## Results for crystals of four elements: shear modulus, bulk modulus and density

The following table lists 13 crystals of four elements together with their shear modulus, bulk modulus and density, values that were obtained from PET-OMat-S calculations carried out in UPET. Calculations of this kind cannot show whether all of these crystals can actually be made, and some of them exist only on paper.

<table>
<tr><th>crystal</th><th>shear modulus (GPa)</th><th>bulk modulus (GPa)</th><th>density (g/cm³)</th></tr>
<tr><td>PtIrWMo (Pmm2)</td><td>154</td><td>287</td><td>18.173</td></tr>
<tr><td>Ta2WMoN4 (P-6m2)</td><td>180</td><td>349</td><td>13.631</td></tr>
<tr><td>CoNiPtRu (Pmm2)</td><td>109</td><td>204</td><td>13.472</td></tr>
<tr><td>Ta5NbC2N4 (Cm)</td><td>170</td><td>292</td><td>12.681</td></tr>
<tr><td>Zr2InNiAu (Cmmm)</td><td>50</td><td>122</td><td>9.619</td></tr>
<tr><td>FeCo2NiB4 (Amm2)</td><td>136</td><td>279</td><td>7.274</td></tr>
<tr><td>Li2La2GaIn11 (Fmm2)</td><td>19</td><td>44</td><td>6.684</td></tr>
<tr><td>HfPt2SnS8 (C2/m)</td><td>27</td><td>42</td><td>5.886</td></tr>
<tr><td>AlGa2BSb4 (R3m)</td><td>30</td><td>53</td><td>5.090</td></tr>
<tr><td>AlGaIn2Sb4 (Cm)</td><td>22</td><td>40</td><td>5.079</td></tr>
<tr><td>Al2Ga3In5As10 (Pm)</td><td>30</td><td>55</td><td>4.959</td></tr>
<tr><td>NaVCuN2 (P-4m2)</td><td>33</td><td>78</td><td>4.023</td></tr>
<tr><td>AlGaTeS2 (Pmm2)</td><td>19</td><td>25</td><td>3.596</td></tr>
</table>

On the whole, crystals with a higher bulk modulus also tend to have a higher density, although the tendency is not without exceptions. An exception can be seen in NaVCuN2 compared with HfPt2SnS8, since NaVCuN2 has a higher bulk modulus (78 GPa as opposed to 42 GPa) but a lower density (4.023 g/cm³ as opposed to 5.886 g/cm³). The mean density is 5.082 g/cm³ among the 5 crystals that contain gallium and 10.595 g/cm³ among those that do not.